**Crystals of space group I4/mmm that contain copper: calculated density and Fermi velocity**

Gathered in the table are 12 crystals of space group I4/mmm that contain copper, together with their density and Fermi velocity as calculated with the unnamed plane-wave code using HSE06.

```
crystal  density (g/cm³)  mean Fermi velocity (×10⁵ m/s)
AlCu2               6.73                            13.5
CuAg2               9.74                            12.8
ScCu3               6.79                             6.7
Cu3Ge               8.57                            10.0
Cu3Pt              12.46                            10.1
Cu2Pt              13.70                            10.9
Cu3Si               7.58                            11.1
NiCu2               9.05                             7.5
Cu3Sn               8.89                            11.5
InCuPd2            10.56                            12.4
Ti2Cu               5.76                             5.0
CuPd2              10.93                             7.3
```

Knowing the Fermi velocity of a crystal in this set says little about its density, since the two vary without any evident pattern. The comparison of Cu3Ge and Cu3Pt is instructive: their Fermi velocities, 10.0 ×10⁵ m/s and 10.1 ×10⁵ m/s, nearly coincide, yet their densities of 8.57 g/cm³ and 12.46 g/cm³ are clearly apart. The highest density in the set belongs to Cu2Pt (13.70 g/cm³), and the lowest to Ti2Cu (5.76 g/cm³).